For a first look at crystals that contain silicon, the table shows the mean nearest-neighbour distance, density and formation energy of 13 of them, as calculated with PBE in the unnamed plane-wave code. The mean atomic mass in the table is not a result of the calculations. It follows directly from the chemical formula.

```
crystal,mean nearest-neighbour distance (Å),mean atomic mass (u),density (g/cm³),formation energy (eV/atom)
Pt2Ru2Si3Ge (Pm),2.445,93.6,10.54,-0.5995
Zr3Ru2WSi3 (Amm2),2.588,82.7,8.44,-0.8388
ScAuSi (P-6m2),2.627,90.0,8.34,-0.7607
Ti2Ta2Si3Ge (Pmm2),2.578,76.8,8.17,-0.3700
Ru6MoSi6 (P6/mmm),2.427,67.0,7.79,-0.2477
La2NiSiO6 (P-1),1.961,46.1,6.74,-2.6735
Fe7Si4 (P-6m2),2.317,45.8,6.39,-0.2741
Ti2SiPbO6 (P4/mmm),2.102,42.7,5.90,-2.0144
Si3GeSnC3 (P3m1),2.002,39.0,4.51,0.3927
Si2Sn (P3m1),2.490,58.3,3.82,0.1602
ScAlSi (P-6m2),2.585,33.3,3.10,-0.4563
Si7C3 (Imm2),1.911,23.3,2.82,0.0996
Si5C (Amm2),2.097,25.4,2.50,0.2805
```

Crystals with a larger mean nearest-neighbour distance mostly have a higher mean atomic mass as well. The trend is not followed by ScAlSi and Ru6MoSi6. The mean nearest-neighbour distance of ScAlSi is larger (2.585 Å, against 2.427 Å for Ru6MoSi6), while the mean atomic mass of ScAlSi, at 33.3 u, is lower than the 67.0 u of Ru6MoSi6.

Likewise, Zr3Ru2WSi3 has a larger mean nearest-neighbour distance than Pt2Ru2Si3Ge (2.588 Å and 2.445 Å), and still its mean atomic mass (82.7 u) is lower than that of Pt2Ru2Si3Ge (93.6 u). A similar mean nearest-neighbour distance does not mean a similar mean atomic mass: Ti2Ta2Si3Ge and ScAlSi have 2.578 Å and 2.585 Å, but 76.8 u and 33.3 u. Keep in mind that PBE usually gives volumes slightly larger than measured, and so densities slightly too low.